I ran PBEsol calculations in VASP for 6 crystals of space group P6_3/mmc that contain molybdenum. The table gives the resulting mean nearest-neighbour distance, band gap and density for each of them.

\begin{tabular}{lrrr}
\hline
crystal & mean nearest-neighbour distance (Å) & band gap (eV) & density (g/cm³) \\
\hline
K3Mo2ClO7 & 2.120 & 3.3 & 3.2 \\
K3Mo2BrO7 & 2.126 & 3.1 & 3.4 \\
K3Mo2IO7 & 2.138 & 2.8 & 3.6 \\
CrMo2N & 2.258 & 0.0 & 8.8 \\
FeMoSn & 2.604 & 0.0 & 9.8 \\
Ru3Mo & 2.661 & 0.0 & 12.1 \\
\hline
\end{tabular}

In most cases, the crystals whose density is higher are those whose band gap is smaller.